Table: net spin moment per atom and volume per atom for crystals of three elements

Below are 10 crystals of three elements with their net spin moment per atom and volume per atom, each calculated in VASP using PBE+U.

| crystal | structure | net moment per atom (μB) | volume per atom (Å³) |
|---|---|---|---|
| GdCoSn4 | Pmma | 1.2 | 24.26 |
| Eu2Mn5B4 | Fmmm | 0.3 | 13.25 |
| Sr4Ni3F14 | P-62m | 0.1 | 13.86 |
| LiFe2O3 | P-1 | 0.0 | 9.89 |
| Gd2Pd2Pb | P4/mbm | 2.9 | 23.53 |
| MnTlO3 | P6_3cm | 0.8 | 13.05 |
| Eu3Al2Ni6 | Im-3m | 2.0 | 17.22 |
| Gd5Si3C | P6_3/mcm | 4.0 | 23.10 |
| NaNi5O6 | C2/m | 0.8 | 9.60 |
| GdFe4B | P6/mmm | 0.1 | 13.17 |

The largest net spin moment per atom belongs to Gd5Si3C (4.0 μB), the smallest to LiFe2O3 (0.0 μB). As a rule, where the net spin moment per atom is larger, the volume per atom is larger too. Not every pair follows the rule. The net spin moment per atom of MnTlO3 is larger than that of Sr4Ni3F14, 0.8 μB against 0.1 μB, yet its volume per atom, 13.05 Å³, is smaller than that of Sr4Ni3F14, 13.86 Å³. Splitting the table gives a mean net spin moment per atom of 2.0 μB for the 4 crystals that contain gadolinium and 0.7 μB for the rest.